Computed density, elastic constant C44 and maximum zone-centre phonon frequency without LO shift of crystals that contain oxygen

All values in this table were calculated with MACE-MPA-0+D3(BJ), using MACE. It covers the density, elastic constant C44 and maximum zone-centre phonon frequency without LO shift of 11 crystals that contain oxygen.

| crystal | density (g/cm³) | C44 (GPa) | max. phonon at Γ, no LO shift (cm⁻¹) |
|---|---|---|---|
| ScAlO3 (R3c) | 4.068 | 105.66 | 717.7 |
| Mg3Zn2O5 (R-3m) | 4.907 | 77.89 | 582.6 |
| ScInO3 (R3c) | 5.567 | 74.12 | 623.5 |
| Ca2ScBiO6 (R-3) | 5.321 | 69.06 | 685.9 |
| MgZnIn4O8 (F-43m) | 6.215 | 68.16 | 578.6 |
| Ba2YBiO6 (P4/mmm) | 6.838 | 52.97 | 655.3 |
| Mg3BeO4 (P3m1) | 2.807 | 46.80 | 916.4 |
| LiScO2 (P4_12_12) | 2.725 | 27.04 | 629.8 |
| La2MnCdO6 (R-3) | 6.884 | 16.90 | 604.0 |
| ZrHfO4 (P-4m2) | 8.167 | 6.46 | 642.0 |
| K4IrO4 (I4/m) | 4.234 | 5.09 | 644.5 |

The elastic constant C44 was highest for ScAlO3 (105.66 GPa) and lowest for K4IrO4 (5.09 GPa). The data showed no consistent trend between the elastic constant C44 and the density. A mean elastic constant C44 of 68.97 GPa was found for the 4 crystals that contain scandium, compared with 39.18 GPa for the remainder.